Crystals of the WC type: lattice parameter a and maximum zone-centre phonon frequency without LO shift

Below are the lattice parameter a and maximum zone-centre phonon frequency without LO shift of 14 crystals of the WC type. All values come from calculations with PBE in SIESTA.

```
crystal,a (Å),"max. phonon at Γ, no LO shift (cm⁻¹)"
WC,2.9272,611
VN,2.7485,584
CrN,2.6810,577
NbN,2.9638,535
TaN,2.9551,533
MoN,2.8778,487
NbC,3.0578,485
WN,2.8755,459
NbP,3.3349,359
CuIr,2.6805,251
CuRh,2.6638,244
TiCu,2.7028,239
TaCu,2.7913,214
ZrHf,3.2165,129
```

Of all entries, NbP shows the largest lattice parameter a and CuRh the smallest, with 3.3349 Å and 2.6638 Å respectively. In this table, the maximum zone-centre phonon frequency without LO shift and the lattice parameter a show no clear relation.

For VN 2.7485 Å, NbN 2.9638 Å, TaN 2.9551 Å, which differ only in one element taken further down its group, the lattice parameter a shows no steady trend. The 3 crystals that contain niobium have a mean lattice parameter a of 3.1188 Å, the others one of 2.8291 Å.